# Formation energy, minimum optical phonon frequency, elastic constant C13 and elastic constant C33 for a set of crystals of three elements

Below, 14 crystals of three elements are listed together with their formation energy, minimum optical phonon frequency, elastic constant C13 and elastic constant C33. All values were computed in UPET with PET-OMat-S.

```
crystal            formation energy (eV/atom)  min. optical phonon at Γ (cm⁻¹)  C13 (GPa)  C33 (GPa)
LiCdBi (P4/nmm)                        −0.214                               25      20.86         50
CaMn3Te4 (P-3m1)                       −0.466                               50      22.98         53
Mn2AlAs3 (P-6m2)                       −0.142                               77      61.99         93
Y2CoAg (P4/mmm)                        −0.257                               86      52.38         98
ScPd7As2 (I4/mmm)                      −0.586                               67     117.77        172
Co2NiRh (P4/mmm)                        0.056                              132      80.95        177
Zn2Ga2C3 (R3m)                          0.799                               79      84.67        178
CoCuAg2 (P-6m2)                         0.288                               55      77.59        184
PdRuSi2 (P4/mmm)                       −0.374                               49     157.36        222
Al10WMo (P312)                         −0.193                              132      81.54        296
Nb5WMo4 (P4/mmm)                       −0.078                               41     153.64        338
TiNbCo4 (R-3m)                         −0.234                               39     116.28        350
FeCoNi2 (R-3m)                          0.000                               99      77.57        364
Zr2VN3 (P-3m1)                         −1.504                              135     174.75        380
```

Zr2VN3 and LiCdBi mark the two ends of the elastic constant C33 range, at 380 GPa and 50 GPa respectively. Elastic constant C13 and elastic constant C33 are positively correlated in this set: crystals whose elastic constant C13 is higher mostly have a higher elastic constant C33. ScPd7As2 and FeCoNi2 run counter to this tendency. With 117.77 GPa, ScPd7As2 has a higher elastic constant C13 than FeCoNi2 with 77.57 GPa, but a lower elastic constant C33: 172 GPa compared with 364 GPa.